For 7 crystals that contain aluminium, the table lists band gaps. These are calculated values, obtained with HSE06+D4 in the unnamed code. Bear in mind that the structures were relaxed with a different method, r2SCAN, before these runs. I worked out the mean atomic mass from each formula, so it isn't a product of the calculations. Whether all of these crystals can be made is not something calculations like these can settle. Some of them exist only on paper.

| crystal | structure | mean atomic mass (u) | band gap (eV) |
|---|---|---|---|
| GaAlP2 | P-4m2 | 39.66 | 2.300 |
| AlGaAsP | I2_12_12_1 | 50.65 | 2.145 |
| Al2Ga2AsP3 | Fmm2 | 45.16 | 2.131 |
| AlGa3AsP3 | Cm | 50.50 | 2.124 |
| Al2Ga2As3P | Fmm2 | 56.14 | 2.003 |
| GaAlAs2 | P-4m2 | 61.64 | 1.847 |
| AlGa3Sb3As | Cm | 84.54 | 0.492 |

On the whole, crystals with a larger band gap have a lower mean atomic mass, though not without exceptions. There are exceptions, such as AlGaAsP compared with Al2Ga2AsP3. The band gap is larger for AlGaAsP, at 2.145 eV rather than 2.131 eV, and yet the mean atomic mass is higher, at 50.65 u rather than 45.16 u. The band gap is largest for GaAlP2, at 2.300 eV, and smallest for AlGa3Sb3As, at 0.492 eV.